# Calculated maximum atomic spin moment and defect formation energy of point defects in crystals that contain aluminium

This table summarises the maximum atomic spin moment and defect formation energy of 7 point defects in crystals that contain aluminium. Each value comes from a PBE+D3(BJ) calculation run in Quantum ESPRESSO.

```
crystal      crystal structure                                                                               defect  max. spin moment of an atom (μB)  defect formation energy (eV)
AlPS4                     P222                                            P vacancy (site 2 of 2), cell of 23 atoms                             0.090                          4.23
AlHO2                   Cmc2_1                 H vacancy, +0.8% biaxial strain in the (010) plane, cell of 31 atoms                             0.451                          3.10
AlB3P2N2                    Cm                                            B vacancy (site 1 of 3), cell of 31 atoms                             0.132                          2.67
AlCl3                     C2/m  Cl vacancy (site 2 of 2), +2.4% biaxial strain in the (001) plane, cell of 31 atoms                             0.092                          4.21
Al2SeS                     R3m                                                   Al-on-S antisite, cell of 28 atoms                             0.083                          4.57
Al2GaB3P3N3              P-62m                                                          P vacancy, cell of 35 atoms                             0.074                          6.17
AlBPN                    P-6m2                                                          P vacancy, cell of 47 atoms                             0.058                          5.75
```

Of the crystals listed, the H vacancy in AlHO2 has the largest maximum atomic spin moment (0.451 μB) and the P vacancy in AlBPN the smallest (0.058 μB). On the whole, the defect formation energy tends to fall as the maximum atomic spin moment rises. The H vacancy in AlHO2 and the B vacancy in AlB3P2N2 go against this tendency. The H vacancy in AlHO2 has the larger maximum atomic spin moment (0.451 μB against 0.132 μB), yet its defect formation energy is higher (3.10 eV against 2.67 eV). The mean maximum atomic spin moment is 0.088 μB among the 4 crystals that contain phosphorus and 0.209 μB among the rest. Defect energies are given for neutral defects, with atoms exchanged with the pure elements.